Calculated band gaps for 14 crystals of space group I-42d are tabulated here. Method: r2SCAN, program: GPAW. The crystal structures had been relaxed with PBEsol before these calculations. The mean atomic mass is not a calculated result. It follows from the formula.

| crystal | mean atomic mass (u) | band gap (eV) |
|---|---|---|
| NaGaSe2 | 62.7 | 2.4 |
| ZnSiAs2 | 60.8 | 1.4 |
| AlAgSe2 | 73.2 | 1.7 |
| Ge2SiN4 | 32.8 | 3.2 |
| InAgSe2 | 95.2 | 0.3 |
| InBN2 | 38.4 | 2.2 |
| InAlSb2 | 96.3 | 1.1 |
| CuAsSe2 | 74.1 | 0.3 |
| AlCuTe2 | 86.4 | 1.7 |
| NaPN2 | 20.5 | 5.3 |
| LiGaSe2 | 58.7 | 2.7 |
| InCuTe2 | 108.4 | 0.5 |
| KGaSe2 | 66.7 | 2.3 |
| MgSiP2 | 28.6 | 1.6 |

The band gap tends to fall as the mean atomic mass rises, with some exceptions. NaGaSe2 and MgSiP2 run against this: NaGaSe2 has the higher mean atomic mass (62.7 u against 28.6 u), yet its band gap is larger, 2.4 eV against 1.6 eV. A further exception: AlAgSe2 has the higher mean atomic mass (73.2 u against 60.8 u), yet its band gap is larger than that of ZnSiAs2 (1.7 eV against 1.4 eV). Crystals that contain nitrogen, 3 in all, show a mean band gap of 3.6 eV. For the others the mean is 1.5 eV. Replacing one element by the next one down its group lowers the band gap at every step: LiGaSe2 2.7 eV, NaGaSe2 2.4 eV, KGaSe2 2.3 eV.